### Nitrogen-doped crystals that contain oxygen: distance to the site's neighbours, substitution energy and gap between filled and empty levels

Calculated distance to the site's neighbours, substitution energy and gap between filled and empty levels of 10 nitrogen-doped crystals that contain oxygen are given below. Method: PBEsol. Program: unnamed code.

```
crystal      crystal structure                     defect  mean distance to neighbours (Å)  substitution energy (eV)  gap between filled and empty levels (eV)
BaGeB2O6                   R-3  N-doped, cell of 40 atoms                           1.4247                      4.86                                     1.191
ScAl3O6                     R3  N-doped, cell of 40 atoms                           2.0257                      5.37                                     0.951
ZrHf2TiO8                 C222  N-doped, cell of 48 atoms                           2.1084                      5.32                                     0.507
Mg3TeO6                    R-3  N-doped, cell of 40 atoms                           2.1114                      5.35                                     0.487
GdTaO4                    C2/c  N-doped, cell of 24 atoms                           1.9287                      5.44                                     0.429
CaFe2Si4O12                 C2  N-doped, cell of 38 atoms                           1.7383                      4.00                                     0.253
Ca2PtO4                   Pbam  N-doped, cell of 28 atoms                           1.9934                      3.18                                     0.244
MgCr2O4               I4_1/amd  N-doped, cell of 28 atoms                           1.9396                      3.38                                     0.080
SrRuTeO6                  P312  N-doped, cell of 27 atoms                           1.9531                      3.03                                     0.000
SrRu2O6                  P-31m  N-doped, cell of 27 atoms                           1.8052                      2.80                                     0.000
```

Crystals with a larger gap between filled and empty levels mostly have a higher substitution energy as well. One exception: N-doped BaGeB2O6, with gap between filled and empty levels 1.191 eV, has a substitution energy of 4.86 eV, while N-doped GdTaO4, with gap between filled and empty levels 0.429 eV, has 5.44 eV. So N-doped BaGeB2O6 has the larger gap between filled and empty levels but its substitution energy is lower.

Neutral defects only. The reference for exchanged atoms is the pure elements.